## Density of states near the Fermi level, change in volume per atom and distance to the site's neighbours for a set of point defects in crystals that contain magnesium

Table contents: density of states near the Fermi level, change in volume per atom and distance to the site's neighbours of 9 point defects in crystals that contain magnesium, from r2SCAN calculations performed with VASP.

| crystal | crystal structure | defect | DOS within 0.4 eV of the Fermi level (states/eV per atom) | change in volume (%) | mean distance to neighbours (Å) |
|---|---|---|---|---|---|
| MgCu4Sn | F-43m | Sb-doped, cell of 24 atoms | 0.14 | 0.478 | 2.9522 |
| MgCuSb | half-Heusler | 12.5% Ag | 0.14 | -0.202 | 2.6796 |
| MgMnMo2N4 | P-3m1 | 6.25% C | 0.17 | -0.446 | 2.1509 |
| Mg2VO4 | spinel | Nb-doped, cell of 28 atoms | 0.20 | 2.212 | 1.8640 |
| MgHfB4 | Pmmm | Ag-doped, cell of 24 atoms | 0.20 | 0.776 | 2.5581 |
| LiMg7 | P-6m2 | 11.1% Zr | 0.37 | 0.328 | 3.1492 |
| MgCuPI | Pmm2 | 12.5% Te | 0.42 | 2.310 | 2.6856 |
| MgCu3Se2S2 | P3m1 | Bi-doped, cell of 32 atoms | 0.58 | 2.222 | 2.6408 |
| La2MgNi2 | P4/mbm | 12.5% Zn | 0.75 | 2.079 | 2.5568 |

Nb-doped Mg2VO4 and Bi-doped MgCu3Se2S2 have nearly equal change in volume per atom (2.212 % and 2.222 %) but clearly different density of states near the Fermi level (0.20 states/eV per atom and 0.58 states/eV per atom). A larger change in volume per atom is mostly accompanied by a higher density of states near the Fermi level. Compared with La2MgNi2 with 12.5% Zn, MgCuPI with 12.5% Te has a larger change in volume per atom (2.310 % against 2.079 %), while its density of states near the Fermi level is lower (0.42 states/eV per atom against 0.75 states/eV per atom).